**Table of elastic constant C11 and formation energy for crystals that contain lithium**

Listed here are 9 crystals that contain lithium with their elastic constant C11 and formation energy, all calculated with PET-OMAD-S using UPET 0.3.1.

```json
[
  {"crystal": "LiIn2AgSe4", "structure": "I-4", "C11 (GPa)": 51.5, "formation energy (eV/atom)": -0.6027},
  {"crystal": "Na3LiI4", "structure": "P-43m", "C11 (GPa)": 12.9, "formation energy (eV/atom)": -1.3023},
  {"crystal": "Li4Au", "structure": "R-3m", "C11 (GPa)": 40.1, "formation energy (eV/atom)": -0.1496},
  {"crystal": "Li13Ge5", "structure": "P-3m1", "C11 (GPa)": 81.9, "formation energy (eV/atom)": -0.3773},
  {"crystal": "LiLuCu2", "structure": "Heusler", "C11 (GPa)": 73.7, "formation energy (eV/atom)": -0.0348},
  {"crystal": "LiZn2Ru", "structure": "Heusler", "C11 (GPa)": 139.8, "formation energy (eV/atom)": -0.0908},
  {"crystal": "NaLiLa2Se4", "structure": "P4/mmm", "C11 (GPa)": 93.6, "formation energy (eV/atom)": -1.6067},
  {"crystal": "Li2AlGa2As", "structure": "P3m1", "C11 (GPa)": 92.0, "formation energy (eV/atom)": -0.2719},
  {"crystal": "Li2AgGe", "structure": "Heusler", "C11 (GPa)": 53.9, "formation energy (eV/atom)": -0.2480}
]
```

Within this set of crystals, the formation energy cannot be read off from the elastic constant C11. The elastic constant C11 of NaLiLa2Se4, 93.6 GPa, is close to that of Li2AlGa2As, 92.0 GPa. Their formation energies, however, are -1.6067 eV/atom and -0.2719 eV/atom.